Here I collect 11 films that contain lithium together with their minimum direct gap and electron affinity. All values come from my own PBEsol calculations in CP2K 2026.2. These values rest on structures that had already been relaxed, using r2SCAN rather than the present method.

```
crystal           crystal structure    film  minimum direct gap (eV)  electron affinity (eV)
Li2CN2(100)                  I4/mmm   3.7 Å                    3.763                     1.3
Li2SiO3(110)                 Cmc2_1   9.3 Å                    4.348                     1.4
Li2MgZrO4(100)                I-4m2   4.2 Å                    4.052                     1.5
Li5NCl2(11-20)                 R-3m   5.4 Å                    1.738                     1.6
Li4PH(001)                   I4_1/a   9.0 Å                    1.635                     1.9
Ba2Li2CS(11-20)               P-6m2   8.3 Å                    0.191                     2.1
LiNbO3(11-20)                   R3c   5.1 Å                    3.596                     2.8
LiHC2O2(010)                    P-1  14.1 Å                    3.001                     3.3
LiBC(11-20)                P6_3/mmc   8.2 Å                    1.158                     3.6
LiSbO3(11-20)                   R-3   5.2 Å                    1.911                     5.2
LiGaPb2O6(10-10)              P-31m  14.0 Å                    0.164                     6.0
```

The electron affinity ranges from 1.3 eV for Li2CN2(100) up to 6.0 eV for LiGaPb2O6(10-10). On the whole, crystals with a larger minimum direct gap have a smaller electron affinity, though the rule is not strict. Compare LiSbO3(11-20) and Ba2Li2CS(11-20). The minimum direct gap is 1.911 eV for LiSbO3(11-20) and 0.191 eV for Ba2Li2CS(11-20), the electron affinity 5.2 eV and 2.1 eV. Here the crystal with the larger minimum direct gap has the larger electron affinity, contrary to the trend. Likewise, LiNbO3(11-20) has a larger minimum direct gap than Li5NCl2(11-20), at 3.596 eV compared with 1.738 eV, while its electron affinity, 2.8 eV, is larger than that of Li5NCl2(11-20), which is 1.6 eV.